# Computed values of mean nearest-neighbour distance and surface energy for films with (110) faces

The table below lists the mean nearest-neighbour distance and surface energy of 14 films with (110) faces, as calculated with PET-OMat-S+D3(BJ) in UPET 0.3.1.

| crystal | crystal structure | film | mean nearest-neighbour distance (Å) | surface energy (J/m²) |
|---|---|---|---|---|
| TiSnS4(110) | Imma | 5.0 Å | 2.36 | 0.504 |
| AgGaS2(110) | I-42d | 4.1 Å | 2.28 | 0.515 |
| InSb(110) | zinc blende | 9.4 Å | 2.84 | 0.528 |
| ZnSiAs2(110) | I-42d | 4.0 Å | 2.33 | 0.767 |
| LiPN2(110) | I-42d | 9.7 Å | 1.71 | 2.393 |
| MgSnAs2(110) | I-42d | 4.3 Å | 2.56 | 0.658 |
| SiO2(110) | I-4 | 6.2 Å | 1.59 | 1.701 |
| ZnSe(110) | zinc blende | 6.0 Å | 2.42 | 0.572 |
| Mg2CdO3(110) | I4/mmm | 4.4 Å | 2.12 | 0.921 |
| In2Ge2O7(110) | C2/m | 16.0 Å | 1.84 | 1.018 |
| ZnO(110) | zinc blende | 9.8 Å | 1.94 | 1.224 |
| CdTe(110) | zinc blende | 4.7 Å | 2.77 | 0.318 |
| GaSb(110) | zinc blende | 13.0 Å | 2.65 | 0.667 |
| In2AsP(110) | I-42d | 12.9 Å | 2.57 | 0.722 |

As a rule, though not without exceptions, the surface energy is lower for those crystals whose mean nearest-neighbour distance is larger. Exceptions do occur. For In2AsP(110), a mean nearest-neighbour distance of 2.57 Å is found together with a surface energy of 0.722 J/m², and for AgGaS2(110), a mean nearest-neighbour distance of 2.28 Å together with a surface energy of 0.515 J/m². Thus In2AsP(110) has the larger mean nearest-neighbour distance, but its surface energy is higher.